## Tabulated mean nearest-neighbour distance and density of crystals of space group F-43m

Calculations with SevenNet-l3i5 in SevenNet 0.13.0 provided the mean nearest-neighbour distance and density of 9 crystals of space group F-43m, which are listed in the table below. The mean atomic mass requires no calculation, since it is determined by the formula alone.

| crystal | mean nearest-neighbour distance (Å) | mean atomic mass (u) | density (g/cm³) |
|---|---|---|---|
| ZrMnIrGe | 2.693 | 102.75 | 11.4 |
| MnCoNiSn | 2.609 | 72.82 | 8.8 |
| Fe2CoSn | 2.601 | 72.33 | 8.9 |
| Au8S | 2.591 | 178.65 | 14.6 |
| LiTi4CuS8 | 2.338 | 37.03 | 3.4 |
| BaSrHfNbO6 | 2.237 | 59.23 | 6.9 |
| BaNaSrLiH6 | 2.125 | 26.09 | 3.3 |
| ZnFe5O8 | 2.032 | 33.76 | 5.0 |
| Mg4SiSnO8 | 1.889 | 26.57 | 4.1 |

With 14.6 g/cm³, the density of Au8S is the highest in the table. That of BaNaSrLiH6, 3.3 g/cm³, is the lowest. A crystal with a higher density usually also has a higher mean atomic mass, with some exceptions. Fe2CoSn and MnCoNiSn run against this tendency. Fe2CoSn has the higher density of the two (8.9 g/cm³ and 8.8 g/cm³), while its mean atomic mass is lower (72.33 u and 72.82 u).